The volume per atom and formation energy shown here for 14 crystals that contain oxygen were not measured but calculated, with PBE+U as implemented in VASP.

\begin{tabular}{lrr}
\hline
crystal & volume per atom (Å³) & formation energy (eV/atom) \\
\hline
Li2CrO2F (C2/m) & 8.96 & -2.67 \\
CoAuPO4 (Cmcm) & 11.79 & -1.58 \\
CoCu5SbO6 (Cc) & 11.57 & -1.07 \\
Ba3MnO5 (I4/mcm) & 17.74 & -2.66 \\
NaSrNiO3 (Cmce) & 15.01 & -1.85 \\
Cs2Fe2Sb2O7 (P-3m1) & 22.09 & -1.84 \\
SrLuNi2O5 (Pmma) & 12.14 & -2.34 \\
Lu2Ni2O5 (Pbam) & 11.14 & -2.59 \\
Mg3MnB2O8 (Pmc2\_1) & 9.72 & -2.79 \\
SrV2O4 (Cmc2\_1) & 15.48 & -2.60 \\
BaSrV2O7 (Immm) & 13.38 & -2.78 \\
Nb2CrO7 (Cm) & 13.71 & -2.69 \\
Sr4CrRuO8 (Cmmm) & 13.90 & -2.70 \\
Cr3Ag2BiO8 (R-3m) & 12.89 & -1.64 \\
\hline
\end{tabular}

The volume per atom was largest for Cs2Fe2Sb2O7, at 22.09 Å³, and smallest for Li2CrO2F, at 8.96 Å³. The formation energy did not follow the volume per atom in any recognizable way among these crystals.